### Table of lattice parameter a and formation energy for crystals of space group Pm-3m

The table below lists the lattice parameter a and formation energy of 8 crystals of space group Pm-3m, all calculated with OFR2 in VASP.

```
crystal   a (Å)  formation energy (eV/atom)
SrCa3O4    4.88                      -2.947
Sr3CaO4    5.06                      -2.842
Ca3GaO     4.74                      -1.415
Sr3GaO     5.09                      -1.278
Ba3GaO     5.36                      -1.227
Ni3PtSi8   5.49                      -0.352
Al4SbAs3   5.38                      -0.137
Al4Sb3As   5.60                      -0.007
```

The lattice parameter a is largest for Al4Sb3As, at 5.60 Å, and smallest for Ca3GaO, at 4.74 Å. As a rule, though not without exceptions, the crystals whose lattice parameter a is larger are also those whose formation energy is higher. Not every pair follows the trend. Compare SrCa3O4 and Ca3GaO: the lattice parameter a is 4.88 Å for SrCa3O4 and 4.74 Å for Ca3GaO, while the formation energy is -2.947 eV/atom and -1.415 eV/atom, so here the formation energy is lower for the crystal whose lattice parameter a is larger. In lattice parameter a, Sr3CaO4 and Sr3GaO hardly differ (5.06 Å against 5.09 Å). In formation energy, however, they do: -2.842 eV/atom for Sr3CaO4, -1.278 eV/atom for Sr3GaO. Averaged over the 3 crystals that contain calcium, the lattice parameter a comes to 4.89 Å, compared with 5.38 Å for the rest of the table. Consider the series Ca3GaO 4.74 Å, Sr3GaO 5.09 Å, Ba3GaO 5.36 Å, in which a single element is replaced by the next one down its group. The lattice parameter a grows at each step.